### Calculated density, density of states near the Fermi level and mean nearest-neighbour distance of crystals that contain aluminium

Listed here are 9 crystals that contain aluminium with their density, density of states near the Fermi level and mean nearest-neighbour distance, calculated at the PBE level using VASP. I obtained the mean atomic mass from the formula, not from the calculations.

```json
[
  {"crystal": "AlSbP2Cl2", "structure": "P2/m", "density (g/cm³)": 3.379, "DOS within 0.2 eV of the Fermi level (states/eV per atom)": 0.3, "mean nearest-neighbour distance (Å)": 2.404, "mean atomic mass (u)": 47},
  {"crystal": "Al2NiB6", "structure": "R-3m", "density (g/cm³)": 3.919, "DOS within 0.2 eV of the Fermi level (states/eV per atom)": 0.3, "mean nearest-neighbour distance (Å)": 1.924, "mean atomic mass (u)": 20},
  {"crystal": "Al2InSb2N", "structure": "I-4m2", "density (g/cm³)": 5.112, "DOS within 0.2 eV of the Fermi level (states/eV per atom)": 0.4, "mean nearest-neighbour distance (Å)": 2.399, "mean atomic mass (u)": 71},
  {"crystal": "LaAlPb", "structure": "I4_1md", "density (g/cm³)": 7.256, "DOS within 0.2 eV of the Fermi level (states/eV per atom)": 0.5, "mean nearest-neighbour distance (Å)": 2.953, "mean atomic mass (u)": 124},
  {"crystal": "Al6CoAg", "structure": "P-6m2", "density (g/cm³)": 4.245, "DOS within 0.2 eV of the Fermi level (states/eV per atom)": 0.5, "mean nearest-neighbour distance (Å)": 2.495, "mean atomic mass (u)": 41},
  {"crystal": "Al3CoAg2", "structure": "P3m1", "density (g/cm³)": 6.379, "DOS within 0.2 eV of the Fermi level (states/eV per atom)": 0.5, "mean nearest-neighbour distance (Å)": 2.617, "mean atomic mass (u)": 59},
  {"crystal": "Zr4AlCdC2", "structure": "P-6m2", "density (g/cm³)": 6.101, "DOS within 0.2 eV of the Fermi level (states/eV per atom)": 0.6, "mean nearest-neighbour distance (Å)": 2.507, "mean atomic mass (u)": 66},
  {"crystal": "LuTiNbAl", "structure": "Pmm2", "density (g/cm³)": 7.214, "DOS within 0.2 eV of the Fermi level (states/eV per atom)": 1.2, "mean nearest-neighbour distance (Å)": 2.910, "mean atomic mass (u)": 86},
  {"crystal": "TiAlCo4", "structure": "F-43m", "density (g/cm³)": 7.113, "DOS within 0.2 eV of the Fermi level (states/eV per atom)": 1.3, "mean nearest-neighbour distance (Å)": 2.469, "mean atomic mass (u)": 52}
]
```

The table shows a general trend of higher densities of states near the Fermi level in crystals with higher densities. Compared with Zr4AlCdC2, LaAlPb has a higher density, 7.256 g/cm³ against 6.101 g/cm³. Its density of states near the Fermi level, however, is lower: 0.5 states/eV per atom for LaAlPb and 0.6 states/eV per atom for Zr4AlCdC2.